## A table of densities of states near the Fermi level for crystals that contain silver

We start with 12 crystals that contain silver. Their densities of states near the Fermi level were calculated with LDA in GPAW 26.7.0, and the table shows the results. Before these calculations, the structures had been relaxed with another method, PBEsol. The column with the mean atomic mass follows from the formula alone, not from the calculations.

\begin{tabular}{lrrr}
\hline
crystal & structure & mean atomic mass (u) & DOS within 0.2 eV of the Fermi level (states/eV per atom) \\
\hline
Ag2PdH2 & I4/mmm & 64.8 & 0.183 \\
Mn3Cu5Ag2 & P4/mmm & 69.8 & 0.667 \\
Co2NiAg & Pmm2 & 71.1 & 1.210 \\
NiAgSbCl & R3m & 80.9 & 0.559 \\
CuAg & P3m1 & 85.7 & 0.286 \\
Cu2AgSn & Amm2 & 88.4 & 0.257 \\
MnAg2Sn & Heusler & 97.3 & 0.366 \\
CdAg2Sn & Heusler & 111.7 & 0.315 \\
InCuAgAu & P3m1 & 120.8 & 0.235 \\
ZnAgPt2 & Pmmm & 140.9 & 0.344 \\
AgPt & WC type & 151.5 & 0.394 \\
In2AgAu4Sn & Pmm2 & 155.5 & 0.320 \\
\hline
\end{tabular}

The density of states near the Fermi level is highest for Co2NiAg (1.210 states/eV per atom) and lowest for Ag2PdH2 (0.183 states/eV per atom). There is no obvious tendency connecting mean atomic mass and density of states near the Fermi level in this table, so one cannot be used to guess the other. Mn3Cu5Ag2 and Co2NiAg have nearly the same mean atomic mass, 69.8 u and 71.1 u, but clearly different values of density of states near the Fermi level: 0.667 states/eV per atom and 1.210 states/eV per atom.